Crystals of three elements: volume per atom and effective electron mass

The following table gives volume per atom and effective electron mass for 8 crystals of three elements. Each value is a calculated one. The method is PBEsol, and the program is VASP.

<table>
<tr><th>crystal</th><th>structure</th><th>volume per atom (Å³)</th><th>electron mass (mₑ)</th></tr>
<tr><td>HfGeO4</td><td>I-4m2</td><td>12.24</td><td>0.506</td></tr>
<tr><td>Zn7Se3S4</td><td>R3m</td><td>20.57</td><td>0.136</td></tr>
<tr><td>Ag2PtF6</td><td>P-3m1</td><td>12.64</td><td>1.156</td></tr>
<tr><td>RbBiO2</td><td>R-3m</td><td>18.30</td><td>0.326</td></tr>
<tr><td>CdCO3</td><td>Pnma</td><td>10.80</td><td>0.569</td></tr>
<tr><td>SrHfO3</td><td>P6_3/mmc</td><td>14.28</td><td>0.572</td></tr>
<tr><td>BaCdF4</td><td>P4/mmm</td><td>15.96</td><td>0.488</td></tr>
<tr><td>AlIn3S4</td><td>Pm</td><td>22.39</td><td>0.320</td></tr>
</table>

Of all crystals here, AlIn3S4 has the largest volume per atom, with 22.39 Å³. At the other end is CdCO3, with 10.80 Å³. There is an inverse trend between the volume per atom and the effective electron mass. Crystals with a larger volume per atom mostly show a smaller effective electron mass.

Ag2PtF6 and CdCO3 break the pattern. The volume per atom is 12.64 Å³ for Ag2PtF6 and 10.80 Å³ for CdCO3. The effective electron mass is 1.156 mₑ for Ag2PtF6 and 0.569 mₑ for CdCO3, so that of Ag2PtF6 is larger. Among these crystals, 4 contain oxygen. Their mean volume per atom is 13.91 Å³. For the rest it is 17.89 Å³.